# Computed mean nearest-neighbour distance, maximum zone-centre phonon frequency without LO shift and density of crystals of two elements

Listed below are the mean nearest-neighbour distance, maximum zone-centre phonon frequency without LO shift and density of 7 crystals of two elements. The values were calculated with UPET at the PET-OMat-S level. The values of the mean atomic mass are derived from the composition alone and are not results of the calculations.

```
crystal	structure	mean nearest-neighbour distance (Å)	max. phonon at Γ, no LO shift (cm⁻¹)	mean atomic mass (u)	density (g/cm³)
AuSn2	fluorite	2.94	93.7	144.80	9.230
RuW7	P-4m2	2.60	241.2	173.49	17.817
Al2Cu	P4/mmm	2.51	346.1	39.17	4.001
Si5Ge7	C2	2.43	433.1	54.07	4.454
Mg2C	antifluorite	2.37	363.5	20.21	2.470
TiO	rock salt	2.14	462.1	31.93	5.403
TiH2	I4/mmm	1.92	1306.8	16.63	3.842
```

Among the crystals listed, RuW7 exhibits the highest density, at 17.817 g/cm³, while Mg2C exhibits the lowest, at 2.470 g/cm³. A broad positive correlation between density and mean atomic mass is observed, with a higher density mostly going together with a higher mean atomic mass.

One counterexample is found in TiO, whose density is higher than that of Al2Cu (5.403 g/cm³ against 4.001 g/cm³) while its mean atomic mass is lower (31.93 u against 39.17 u). More room per atom (16.26 Å³ against 9.81 Å³) explains why Al2Cu is less dense than TiO, in spite of the heavier atoms of Al2Cu.